The table lists the lattice parameter a and band gap of 17 crystals of space group Fd-3m that contain oxygen. All values were calculated with r2SCAN in the unnamed plane-wave code.

```
crystal,a (Å),band gap (eV)
TiO2,8.3452,3.8
LiReO4,8.6735,4.6
SnO2,8.8269,2.4
AgPO3,9.1803,1.3
CsS2O6,9.2551,0.0
In3O4,9.2644,0.0
VAgO3,9.8619,0.9
Lu2Ti2O7,9.9992,3.1
Y2Ti2O7,10.0945,3.3
CsOs2O6,10.1505,0.0
Gd2Ti2O7,10.1778,3.2
Y2Pt2O7,10.1851,1.8
AgSbO3,10.2853,0.9
La2Ti2O7,10.4275,3.3
Sn2Bi2O7,10.6253,3.1
La2Hf2O7,10.7741,4.8
La2Zr2O7,10.8141,4.6
```

No clear link between the band gap and the lattice parameter a appears in this table. The 3 crystals that contain lanthanum have a mean band gap of 4.2 eV. The remaining crystals have a mean of 2.0 eV.